All entries in the table below, the maximum zone-centre phonon frequency without LO shift and effective hole mass of 8 crystals that contain silicon, are results of calculations with PBEsol performed in VASP.

| crystal | structure | max. phonon at Γ, no LO shift (cm⁻¹) | hole mass (mₑ) |
|---|---|---|---|
| Si3GeO8 | Pmmm | 913 | 1.25 |
| Si3N4 | P6_3/m | 1041 | 1.00 |
| HfSi2C3 | P6_3mc | 869 | 0.46 |
| Si5Ge3 | Amm2 | 478 | 0.17 |
| GeSiC2 | R3m | 803 | 0.42 |
| SnSiO4 | I4_1md | 855 | 1.36 |
| Si3CO8 | Cmmm | 954 | 1.36 |
| Si9Ge | R3m | 503 | 0.21 |

The maximum zone-centre phonon frequency without LO shift spans a range from 478 cm⁻¹ for Si5Ge3 to 1041 cm⁻¹ for Si3N4. There is a general tendency for the maximum zone-centre phonon frequency without LO shift to be higher where the effective hole mass is larger. The tendency breaks down for SnSiO4 and Si3N4: SnSiO4 has the larger effective hole mass of the two (1.36 mₑ against 1.00 mₑ), yet its maximum zone-centre phonon frequency without LO shift (855 cm⁻¹) is lower than that of Si3N4 (1041 cm⁻¹). Averaged over the 4 crystals that contain germanium, the maximum zone-centre phonon frequency without LO shift is 674 cm⁻¹, compared with 930 cm⁻¹ for the remaining ones.